**Maximum shift of a host atom and gap between filled and empty levels for a set of hafnium interstitials**

Calculations with VASP 6.6.1 at the PBE level furnish the maximum shift of a host atom and gap between filled and empty levels of the 7 hafnium interstitials collected in the following table.

```
crystal	crystal structure	defect	max. shift of a host atom (Å)	gap between filled and empty levels (eV)
HfO2	P4_2/nmc	Hf interstitial, cell of 25 atoms	0.204	0.79
ZrHfO4	Pc	Hf interstitial, cell of 25 atoms	0.282	0.26
ZrHfGe2O8	I-4	Hf interstitial, cell of 25 atoms	0.973	1.21
HfPtSi	Pnma	Hf interstitial, cell of 25 atoms	2.018	0.00
HfZnSb2	R3m	Hf interstitial, cell of 29 atoms	2.383	0.00
ZrHf3O8	P-42m	Hf interstitial, cell of 25 atoms	2.517	1.07
Li2HfF6	P-31m	Hf interstitial, cell of 28 atoms	3.676	0.57
```

Within this table, the maximum shift of a host atom and the gap between filled and empty levels show no clear relation to one another.